Values of maximum gap near the Fermi level and defect formation energy for a set of point defects in crystals that contain germanium

This table lists the maximum gap near the Fermi level and defect formation energy of 19 point defects in crystals that contain germanium. All values were calculated with rev-vdW-DF2 in Quantum ESPRESSO.

```
crystal      crystal structure                                                                         defect  max. gap near the Fermi level (eV)  defect formation energy (eV)
GeSnO2                  P4/nmm  Ge-on-Sn antisite, −0.75% biaxial strain in the (001) plane, cell of 32 atoms                               0.863                          0.36
Ge2SeS                  Pmn2_1                                             Se-on-S antisite, cell of 32 atoms                               0.842                          0.26
Sc2Ge2Te5                P-3m1                                            Ge-on-Sc antisite, cell of 36 atoms                               0.698                          2.93
Ge3SnSe4                    Pm                                     Ge vacancy (site 1 of 3), cell of 31 atoms                               0.578                          1.52
Ge2SnTe2Se                P3m1                                    Ge vacancy (next to 6 Te), cell of 23 atoms                               0.557                          0.66
GeSnSeS                     Pm                              Se-on-S antisite (next to 3 Sn), cell of 32 atoms                               0.552                          0.29
GeSnSe2                 Pmc2_1                                                   Sn vacancy, cell of 31 atoms                               0.542                          2.00
ScGe2SbTe5                P3m1                                            Ge-on-Sb antisite, cell of 36 atoms                               0.415                         -0.01
GeBi2Te4                  R-3m                              Ge-on-Te antisite (3-fold site), cell of 28 atoms                               0.383                          1.62
Ge2SbAsTe5                P3m1                                     Ge vacancy (site 2 of 2), cell of 35 atoms                               0.377                          0.42
GeSb2S4                    R3m                                      S vacancy (site 2 of 4), cell of 27 atoms                               0.344                          1.46
GeSb2Te3Se                 R3m                                              Li interstitial, cell of 29 atoms                               0.339                         -0.77
GeSb2Te2Se2                R3m                                              Li interstitial, cell of 29 atoms                               0.338                         -1.02
YGe2SbTe5                 P3m1                           Te vacancy (next to 3 Ge and 3 Sb), cell of 35 atoms                               0.307                          2.24
GeSb2Se4                   R3m                                                   Ge vacancy, cell of 27 atoms                               0.276                          1.46
GeBi2Sb2Te7               P3m1                              Bi-on-Sb antisite (site 1 of 2), cell of 36 atoms                               0.273                         -0.26
Ge2As2Te5                P-3m1                                               F interstitial, cell of 37 atoms                               0.268                         -1.74
GeBiSbS4                   R3m                                                   Ge vacancy, cell of 27 atoms                               0.257                          0.96
GeBiSbTe4                  R3m                                            Te-on-Bi antisite, cell of 28 atoms                               0.207                          1.11
```

Look at the maximum gap near the Fermi level and defect formation energy columns side by side. No clear trend appears in this set. Start with the extremes. The Ge-on-Sc antisite in Sc2Ge2Te5 has the highest defect formation energy in the table, at 2.93 eV. The F interstitial in Ge2As2Te5 has the lowest, at -1.74 eV. The maximum gap near the Fermi level of the S vacancy in GeSb2S4 is 0.344 eV. That of the Li interstitial in GeSb2Te3Se is 0.339 eV, almost the same. The defect formation energy values are 1.46 eV and -0.77 eV. These differ clearly.